Calculated values of elastic constant C13, elastic constant C44, volume per atom and elastic constant C11 are reported here for 14 crystals of space group P4mm. They were obtained with UPET at the PET-MAD-S 1.6 level.

```
crystal      C13 (GPa)  C44 (GPa)  volume per atom (Å³)  C11 (GPa)
Ca4SnBi           19.1      19.91                33.230         53
Zr2Ge2PI          19.8      26.13                21.573        179
BaPd2CS           37.4      14.12                18.814         48
BaSrCu2S2F2       51.0      36.32                17.835        119
HfTaZnPt         140.4      35.73                17.056        134
Ba2VSbN4          64.1      33.52                16.757        167
YHfCu2Si4         81.2      96.95                16.406        190
Au3PtIr2         136.5      32.63                16.095        293
YNbCu2Si4         82.0     103.65                15.757        196
Cu3Ag3Au2         93.4      49.66                15.276        152
Zr2Nb2CN         106.1      81.40                15.235        270
MoTeO6            37.7      65.42                13.712        355
V3ZnCu3Pd        129.2      94.09                12.879        190
Ta3WMo4N4        140.4     127.57                12.274        438
```

There is a general tendency for the volume per atom to decrease as the elastic constant C44 increases. A comparison of BaSrCu2S2F2 and Au3PtIr2 runs against this tendency. BaSrCu2S2F2 has the higher elastic constant C44 of the two (36.32 GPa against 32.63 GPa), while its volume per atom (17.835 Å³) is larger than that of Au3PtIr2 (16.095 Å³).

YHfCu2Si4 and Cu3Ag3Au2 also run counter to the trend: although the elastic constant C44 of YHfCu2Si4 is higher (96.95 GPa compared with 49.66 GPa), its volume per atom, at 16.406 Å³, is larger than that of Cu3Ag3Au2, at 15.276 Å³. Ca4SnBi shows the largest volume per atom of all entries, 33.230 Å³. At the other end of the range lies Ta3WMo4N4, with 12.274 Å³.